The minimum direct gap and formation energy of crystals that contain yttrium from calculation

Using SIESTA 5.4.2, I obtained the minimum direct gap and formation energy of 6 crystals that contain yttrium at the RPBE level. These calculated values are listed in the table. Unlike the other columns, the mean atomic mass is not a result of the calculations but is fixed by the formula.

| crystal | structure | minimum direct gap (eV) | formation energy (eV/atom) | mean atomic mass (u) |
|---|---|---|---|---|
| KYHf2O6 | Amm2 | 4.516 | -3.1219 | 58.10 |
| LiYZrHfO6 | I-4 | 3.935 | -3.0537 | 46.16 |
| Y2O3 | R-3c | 4.682 | -3.4622 | 45.16 |
| Y2HfSiO7 | Cm | 4.927 | -3.2645 | 45.13 |
| LaYSc2O6 | R3 | 4.143 | -3.3279 | 41.37 |
| YAlGaN3 | Imm2 | 1.244 | -0.8210 | 37.94 |

Crystals with a larger minimum direct gap tend to have a lower formation energy, although the trend is not strict. An exception is KYHf2O6: its minimum direct gap of 4.516 eV is larger than that of LaYSc2O6 (4.143 eV), but its formation energy is higher, -3.1219 eV/atom compared with -3.3279 eV/atom.